Crystals of space group C2/m: band gaps

The band gaps listed here for 8 crystals of space group C2/m are calculated values. We obtained them with PW91 in GPAW. Before these calculations, all structures had been relaxed with LDA. The mean atomic mass is included for reference. It follows from the formula and involves no calculation of the crystal.

| crystal | mean atomic mass (u) | band gap (eV) |
|---|---|---|
| Si3GeO8 | 23.74 | 4.17 |
| MgZnO2 | 30.42 | 2.15 |
| CoNi3Si8 | 38.31 | 0.00 |
| Sc3AlIn2N6 | 39.63 | 0.98 |
| YSc3In2N6 | 44.79 | 0.69 |
| ZnSnO3 | 46.42 | 1.01 |
| Al5In2 | 52.08 | 0.00 |
| Al5Tl2 | 77.67 | 0.00 |

The mean atomic mass and the band gap mostly move in opposite directions: a higher mean atomic mass usually comes with a smaller band gap. Compare ZnSnO3 with CoNi3Si8. Although ZnSnO3 has the higher mean atomic mass (46.42 u, against 38.31 u), its band gap of 1.01 eV is larger than the 0.00 eV of CoNi3Si8.